### Electron affinity, ionisation energy and band gap for a set of films that contain tin

Using the unnamed code with r2SCAN, I obtained electron affinity, ionisation energy and band gap for 9 films that contain tin. These are listed in the table. The geometries had been relaxed with PBE before I ran these calculations.

| crystal | crystal structure | film | electron affinity (eV) | ionisation energy (eV) | band gap (eV) |
|---|---|---|---|---|---|
| Ge4Sn(100) | C2/m | 18.2 Å, H-capped | 4.16 | 4.5 | 0.29 |
| Si3GeSnC3(11-20) | P3m1 | 6.8 Å | 4.33 | 4.8 | 0.46 |
| Si2GeSn(11-20) | P3m1 | 6.1 Å, H-capped | 3.12 | 5.2 | 2.09 |
| ZnSnO3(001) | C2/m | 7.6 Å | 5.91 | 8.0 | 2.12 |
| SnPb4S5(100) | I4/mmm | 8.5 Å | 3.24 | 4.7 | 1.42 |
| Ge3Sn(11-20) | R3m | 10.6 Å, H-capped | 3.92 | 4.6 | 0.65 |
| Ge2Sn(11-20) | P-3m1 | 6.4 Å, H-capped | 3.69 | 4.8 | 1.10 |
| SnO2(0001) | P3_221 | 8.5 Å | 5.67 | 7.9 | 2.24 |
| Cs2SnI6(111) | Fm-3m | 7.0 Å | 5.09 | 6.1 | 0.97 |

I find the highest ionisation energy for ZnSnO3(001) (8.0 eV) and the lowest for Ge4Sn(100) (4.5 eV). The band gap and the ionisation energy tend to rise together: a larger band gap usually comes with a higher ionisation energy. An exception is SnPb4S5(100): its band gap (1.42 eV) is larger than that of Cs2SnI6(111) (0.97 eV), yet its ionisation energy (4.7 eV) is lower than that of Cs2SnI6(111) (6.1 eV). Averaged over the 5 crystals that contain germanium, the ionisation energy is 4.8 eV, against 6.7 eV for the remaining ones. A pair with similar band gap but distinct ionisation energy is Si2GeSn(11-20) (2.09 eV, 5.2 eV) and ZnSnO3(001) (2.12 eV, 8.0 eV).